Computed change in volume per atom and distance to the site's neighbours for point defects in crystals that contain potassium

Calculated values of the change in volume per atom and distance to the site's neighbours are reported here for 11 point defects in crystals that contain potassium. All calculations used PBE as implemented in GPAW.

```
crystal   crystal structure                                                              defect  change in volume (%)  mean distance to neighbours (Å)
CsK5Cl6                C2/m                                                            8.33% Te                  3.62                             3.46
KS                    P-62m                                                            8.33% Br                  2.97                             3.20
KZnP               P6_3/mmc  In-doped, −1% biaxial strain in the (0001) plane, cell of 24 atoms                  1.69                             2.47
K2NaInP2               C2/c                                          Sn-doped, cell of 24 atoms                  1.22                             2.70
K                       bcc                                          Rb-doped, cell of 32 atoms                  0.76                             4.61
KNbH3                  R-3m   Ti-doped, −1% biaxial strain in the (111) plane, cell of 35 atoms                 -0.11                             1.98
KMgAs                  Pmmn   Li-doped, −3% biaxial strain in the (100) plane, cell of 24 atoms                 -0.13                             2.74
KPt2Se3                R-3m                                          Ir-doped, cell of 24 atoms                 -0.47                             2.53
CsK3Br4               Im-3m                                          Cl-doped, cell of 32 atoms                 -0.82                             3.53
CsKF2                P4/mmm                                          Tl-doped, cell of 32 atoms                 -1.77                             2.81
KLuS2                  R-3m                                                              25% Sr                 -3.42                             3.06
```

The distance to the site's neighbours and the change in volume per atom of these crystals do not appear to be related in any systematic way. The largest distance to the site's neighbours in the table belongs to Rb-doped K (4.61 Å). The smallest belongs to Ti-doped KNbH3 (1.98 Å).